**Longitudinal speed of sound, volume per atom and maximum zone-centre phonon frequency without LO shift of crystals that contain tantalum**

Using MACE-MPA-0 in MACE 0.3.16, the longitudinal speed of sound, volume per atom and maximum zone-centre phonon frequency without LO shift were calculated for 9 crystals that contain tantalum, and the results are tabulated below.

| crystal | structure | longitudinal speed of sound (km/s) | volume per atom (Å³) | max. phonon at Γ, no LO shift (cm⁻¹) |
|---|---|---|---|---|
| Ta2FeRu | P4/mmm | 4.70 | 15.08 | 173.7 |
| LaLuTa2O8 | C2 | 5.12 | 12.99 | 785.4 |
| TaW6 | C2/m | 5.38 | 16.33 | 203.5 |
| TiTaNbNi9 | P4mm | 5.48 | 12.27 | 243.7 |
| YTaGe2O8 | I-4m2 | 6.85 | 12.30 | 846.5 |
| TiTa2NbV2C4 | Pm | 6.63 | 11.89 | 673.2 |
| LuYTaNbO8 | P2 | 5.23 | 12.41 | 772.5 |
| TaPt4Ge | P-6m2 | 3.65 | 16.16 | 159.6 |
| Ta2W2CN | P2/m | 4.97 | 12.92 | 498.1 |

The largest volume per atom belongs to TaW6 and the smallest volume per atom to TiTa2NbV2C4. On the whole, the volume per atom falls as the longitudinal speed of sound rises. TaW6 and Ta2W2CN run against this: TaW6 has the higher longitudinal speed of sound (5.38 km/s against 4.97 km/s), yet its volume per atom is larger, 16.33 Å³ against 12.92 Å³. TaW6 and TiTaNbNi9 have nearly the same longitudinal speed of sound (5.38 km/s and 5.48 km/s) but clearly different volume per atom: 16.33 Å³ against 12.27 Å³. Averaged over the 3 crystals that contain niobium, the volume per atom is 12.19 Å³. The remaining crystals average 14.30 Å³.